**Distance to the site's neighbours and change in volume per atom of bromine-doped crystals that contain selenium**

Below are distance to the site's neighbours and change in volume per atom of 19 bromine-doped crystals that contain selenium. All values come from MACE-MPA-0+D3(BJ) calculations in MACE 0.3.16.

| crystal | crystal structure | defect | mean distance to neighbours (Å) | change in volume (%) |
|---|---|---|---|---|
| Cd8Te3Se5 | Cm | Br-doped, cell of 32 atoms | 2.93 | 1.0 |
| Sn2SeS3 | Imm2 | Br-doped, cell of 24 atoms | 2.89 | 1.5 |
| Sn3Se2S4 | P-3m1 | Br-doped, cell of 36 atoms | 2.88 | 0.4 |
| HfSe2 | CdI2 type | Br-doped, −0.5% biaxial strain in the (0001) plane, cell of 27 atoms | 2.81 | 1.7 |
| GaIn3TeSe3 | P3m1 | Br-doped, cell of 32 atoms | 2.80 | -0.5 |
| GaInSeS | P3m1 | Br-doped, cell of 32 atoms | 2.79 | 0.4 |
| Hf4TeSe7 | Pm | Br-doped, cell of 24 atoms | 2.79 | 0.8 |
| ZnCdSeS | P3m1 | Br-doped, cell of 36 atoms | 2.76 | 1.1 |
| ZrTiSe2S2 | P3m1 | Br-doped, cell of 24 atoms | 2.70 | 1.7 |
| Mo2TeSe3 | P3m1 | Br-doped, cell of 24 atoms | 2.66 | 1.2 |
| GaSe | R3m | Br-doped, +2% biaxial strain in the (0001) plane, cell of 28 atoms | 2.64 | -0.3 |
| Ga4TeSe3 | P3m1 | Br-doped, +2.4% biaxial strain in the (0001) plane, cell of 32 atoms | 2.64 | -0.2 |
| WMoSe3S | P3m1 | Br-doped, cell of 24 atoms | 2.63 | 1.8 |
| W2SeS3 | P3m1 | Br-doped, cell of 36 atoms | 2.62 | 0.4 |
| Mo2TeSeS2 | P3m1 | Br-doped, cell of 24 atoms | 2.62 | 2.4 |
| WMo3Se2S6 | P3m1 | Br-doped, cell of 36 atoms | 2.62 | 0.7 |
| Ga4Se3S | P3m1 | Br-doped, cell of 32 atoms | 2.60 | 0.2 |
| WSeS | P6_3mc | Br-doped, cell of 24 atoms | 2.59 | 0.4 |
| WSe2 | P6_3/mmc | Br-doped, cell of 24 atoms | 2.58 | 1.6 |

In this set, the change in volume per atom does not follow the distance to the site's neighbours in any clear way. The change in volume per atom ranges from -0.5 % for Br-doped GaIn3TeSe3 to 2.4 % for Br-doped Mo2TeSeS2.